Using VASP 6.6.1 with PBE+D3(BJ), we computed minimum direct gap, interlayer binding energy and layer spacing for 10 sheets that contain gallium. The values follow.

| crystal | form | minimum direct gap (eV) | binding energy of the two layers (J/m²) | layer spacing (Å) |
|---|---|---|---|---|
| GaSbSe2S | parallel, Se over Se | 1.0 | 0.357 | 9.080 |
| Ga2TeSe | turned 180°, Te over Ga | 0.9 | 0.298 | 8.170 |
| GaInTe2 | parallel, Te over a hollow | 0.9 | 0.312 | 8.499 |
| GaInTeSe | turned 180°, Te over In | 1.1 | 0.296 | 8.387 |
| GaInS2 | turned 180°, S over a hollow | 1.5 | 0.285 | 7.880 |
| GaInSe2 | parallel, Se over Se | 1.3 | 0.192 | 8.867 |
| GaSe | turned 180°, Se over Se | 1.7 | 0.197 | 8.595 |
| GaTe | parallel, Te over Ga | 1.3 | 0.308 | 8.286 |
| GaInSeS | parallel, S over Se | 1.4 | 0.188 | 8.706 |
| Ga2SeS | turned 180°, S over a hollow | 1.7 | 0.291 | 7.792 |

A higher interlayer binding energy mostly goes with a smaller minimum direct gap. This does not hold for Ga2SeS and GaInSe2. Although Ga2SeS has the higher interlayer binding energy (0.291 J/m² against 0.192 J/m²), its minimum direct gap of 1.7 eV is larger than the 1.3 eV of GaInSe2. GaSe is another exception: its interlayer binding energy is higher than that of GaInSeS (0.197 J/m² against 0.188 J/m²), yet its minimum direct gap is larger (1.7 eV against 1.4 eV).